This table holds calculated elastic constant C12, density and transverse speed of sound for 9 crystals of space group P-62m. The calculations used MACE-MPA-0 as implemented in MACE.

| crystal | C12 (GPa) | density (g/cm³) | transverse speed of sound (km/s) |
|---|---|---|---|
| ThCdIr | 97.34 | 13.2 | 1.5 |
| LaInAu | 38.16 | 9.6 | 1.7 |
| ThInIr | 93.63 | 13.0 | 1.7 |
| LaInPd | 41.81 | 8.1 | 1.8 |
| Zr6TiTe2 | 83.47 | 7.2 | 2.4 |
| Y3TiO6 | 71.22 | 3.9 | 2.5 |
| Ta6As5P | 147.93 | 12.1 | 3.1 |
| Ti3Ni3Si2Ge | 87.64 | 6.1 | 3.4 |
| ZrMoSi | 151.62 | 7.1 | 3.6 |

- For ThCdIr the density is 13.2 g/cm³, the highest density listed. For Y3TiO6 it is 3.9 g/cm³, the lowest density listed.
- Where the transverse speed of sound is higher, the density is usually lower.
- One case against the trend: for Ta6As5P the transverse speed of sound is 3.1 km/s and the density is 12.1 g/cm³, for LaInPd the transverse speed of sound is 1.8 km/s and the density is 8.1 g/cm³. The higher transverse speed of sound here comes with the higher density.
- Of the listed crystals, 3 contain titanium. Their mean density is 5.7 g/cm³, against 10.5 g/cm³ for the remainder.